### Computed surface energy and work function across films that contain rhenium

Collected here are the surface energy and work function of 12 films that contain rhenium, as obtained from r2SCAN calculations in VASP.

```
crystal	crystal structure	film	surface energy (J/m²)	work function (eV)
UReB4(010)	Cmmm	13.9 Å	2.80	3.098
ReTe2(001)	Pa-3	13.1 Å	0.63	4.744
ReW3(010)	Immm	4.4 Å	3.10	4.647
RuRe3(100)	Imm2	8.2 Å	3.45	4.538
AlRe2B2(110)	Cmmm	5.9 Å	3.04	4.834
HfReSi(10-10)	P-62m	6.0 Å	2.98	4.251
ThReB4(010)	Cmmm	4.8 Å	2.50	3.266
ReGe2(100)	C2/m	8.0 Å	1.70	4.751
MgReN2(11-20)	P6_3/mmc	4.3 Å	1.90	4.056
ReW2(001)	Fmmm	19.9 Å	3.56	4.996
ReMoTe2S2(110)	Imm2	5.0 Å	0.51	4.682
ReTeS(001)	F-43m	10.0 Å	0.58	4.705
```

ReW2(001) has the largest work function in the table, 4.996 eV, and UReB4(010) the smallest work function, 3.098 eV. As far as this table shows, the surface energy cannot be told from the work function.